The following table gives the formation energy, density and lattice parameter c for 8 crystals of space group Cmme that contain arsenic. The values are results of PBEsol calculations run in VASP.

| crystal | formation energy (eV/atom) | density (g/cm³) | c (Å) |
|---|---|---|---|
| Cd3SbAs | 0.13 | 6.5 | 6.695 |
| Cd3BiAs | 0.14 | 7.5 | 6.535 |
| Mg3SbAs | -0.34 | 3.5 | 6.374 |
| Cd3AsP | 0.14 | 6.1 | 6.268 |
| Mg3AsP | -0.46 | 2.7 | 6.070 |
| Zn3AsP | 0.04 | 5.3 | 5.795 |
| NaMnFeAs2 | -0.25 | 5.5 | 5.204 |
| KMnFeAs2 | -0.31 | 5.2 | 5.178 |

The crystals Zn3AsP and KMnFeAs2 have nearly the same density (5.3 g/cm³ and 5.2 g/cm³) but clearly different values of formation energy (0.04 eV/atom and -0.31 eV/atom). In general, the formation energy is higher where the density is higher. The trend does not hold for all pairs. The density of Cd3SbAs is higher than that of Cd3AsP (6.5 g/cm³ against 6.1 g/cm³), but its formation energy is lower (0.13 eV/atom against 0.14 eV/atom).